Table of crystals of space group Pm with density, formation energy and mean nearest-neighbour distance

Below are 11 crystals of space group Pm. Their density, formation energy and mean nearest-neighbour distance were calculated with MACE-MPA-0. The program was MACE. Unlike the other values, the mean atomic mass is fixed by the formula.

| crystal | density (g/cm³) | formation energy (eV/atom) | mean nearest-neighbour distance (Å) | mean atomic mass (u) |
|---|---|---|---|---|
| ScAl4Ga2InO12 | 4.548 | -2.67 | 1.8726 | 30 |
| FeCoNi2B4 | 7.273 | -0.30 | 1.9514 | 34 |
| Mg2ZnCdO4 | 4.525 | -2.04 | 2.0102 | 36 |
| Ba2SrTi3O9 | 5.497 | -3.25 | 2.0625 | 43 |
| Ba2Sc4ZrHfO12 | 5.820 | -3.41 | 2.1538 | 46 |
| Al2In4Sb2PN3 | 5.351 | -0.20 | 2.2662 | 69 |
| NiPtRu2Si4 | 8.551 | -0.63 | 2.3928 | 71 |
| MgZn3Te2Se2 | 4.761 | -0.69 | 2.5575 | 79 |
| HfCoSiGe | 8.872 | -0.38 | 2.4015 | 85 |
| CoNiPt2Ge4 | 10.912 | -0.39 | 2.4071 | 100 |
| NiPt3Si2Ge2 | 11.508 | -0.53 | 2.4315 | 106 |

The density and the mean atomic mass tend to rise together. There may be exceptions. An exception is FeCoNi2B4. Its density of 7.273 g/cm³ is higher than the 4.761 g/cm³ of MgZn3Te2Se2. Its mean atomic mass of 34 u is lower than the 79 u of MgZn3Te2Se2.

The lower density of MgZn3Te2Se2 comes from the room its atoms take up. Each atom has 27.622 Å³, against 7.859 Å³ in FeCoNi2B4. This outweighs the larger mean atomic mass of MgZn3Te2Se2. Split the table into two groups. The 3 crystals that contain germanium have a mean density of 10.431 g/cm³. The rest have a mean of 5.791 g/cm³.